Using GPAW with HSE06@PBE, the electron affinity, band gap and ionisation energy were calculated for 6 single layers that contain selenium, and the table below presents them side by side. The structures used here were not relaxed with the same method but had been relaxed beforehand with rVV10.

```
crystal,electron affinity (eV),band gap (eV),ionisation energy (eV)
Sb2Se3,4.349,1.27,5.6
GaAsP2Se6,3.990,1.55,5.5
WMoSe4,3.429,1.90,5.3
MoSe2,3.486,1.98,5.5
WSe2,3.174,2.13,5.3
PbSeO3,2.076,4.78,6.9
```

The electron affinity ranges from 2.076 eV for PbSeO3 up to 4.349 eV for Sb2Se3, so these two crystals mark the smallest and the largest electron affinity in the table. On the whole, the electron affinity and the band gap move in opposite directions: where the electron affinity is larger, the band gap is mostly smaller, with some exceptions. Compare MoSe2 with WMoSe4: MoSe2 has the larger electron affinity, 3.486 eV against 3.429 eV, while its band gap of 1.98 eV is larger than the 1.90 eV of WMoSe4.